None of the numbers below were measured. The band gap and volume per atom of these 11 crystals of space group P2/c were calculated with r2SCAN in VASP 6.6.1.

```
crystal   band gap (eV)  volume per atom (Å³)
VGaO4              1.80                   9.7
ReMoB2             0.00                  10.2
VInO4              1.99                  11.0
ZnWO4              3.23                  11.0
LuNbO4             3.82                  11.8
NbInO4             3.75                  12.1
TaInO4             4.21                  12.2
TiVSi4             0.00                  13.2
TiSiGe             0.00                  14.9
TaVBi2O8           2.89                  15.1
GeSn               0.00                  23.2
```

In this table, band gap and volume per atom show no clear connection.